# Density and mean nearest-neighbour distance of crystals of four elements

The table below lists the density and mean nearest-neighbour distance of 17 crystals of four elements. All values were calculated with PBE in VASP.

<table>
<tr><th>crystal</th><th>structure</th><th>density (g/cm³)</th><th>mean nearest-neighbour distance (Å)</th></tr>
<tr><td>Ba4Sn3PbO12</td><td>Im-3m</td><td>7.2</td><td>2.269</td></tr>
<tr><td>Ca2InAuO4</td><td>P4/mmm</td><td>6.4</td><td>2.267</td></tr>
<tr><td>KTi2BiO6</td><td>Pmm2</td><td>5.2</td><td>1.999</td></tr>
<tr><td>Ga6Sb2As3P</td><td>P3m1</td><td>6.1</td><td>2.665</td></tr>
<tr><td>TiV2MoSi8</td><td>Pmm2</td><td>4.7</td><td>2.479</td></tr>
<tr><td>Al3In2Sb4As</td><td>Imm2</td><td>4.7</td><td>2.687</td></tr>
<tr><td>YAl2GaO6</td><td>R3</td><td>5.0</td><td>1.950</td></tr>
<tr><td>Ta3Nb3HgSn</td><td>R3</td><td>12.6</td><td>2.721</td></tr>
<tr><td>Sr2PtWO6</td><td>I4/m</td><td>7.7</td><td>2.098</td></tr>
<tr><td>TiTa2IrO8</td><td>Imm2</td><td>8.7</td><td>2.002</td></tr>
<tr><td>CaFeCoAs2</td><td>I-4m2</td><td>6.0</td><td>2.481</td></tr>
<tr><td>Cs2InBiBr6</td><td>Fm-3m</td><td>4.1</td><td>3.178</td></tr>
<tr><td>Ga10SbAsP8</td><td>Pm</td><td>4.3</td><td>2.396</td></tr>
<tr><td>SrLaSn2O6</td><td>R32</td><td>6.3</td><td>2.213</td></tr>
<tr><td>ZrHfPb2O6</td><td>I4mm</td><td>8.8</td><td>2.149</td></tr>
<tr><td>GaIn3As3P</td><td>R3m</td><td>5.1</td><td>2.584</td></tr>
<tr><td>CaMgHN</td><td>I-4m2</td><td>2.4</td><td>2.259</td></tr>
</table>

Ta3Nb3HgSn had the highest density of all the crystals, 12.6 g/cm³, whereas the density of CaMgHN was the lowest, 2.4 g/cm³. Sorting the crystals by mean nearest-neighbour distance did not bring them into any recognisable order of density.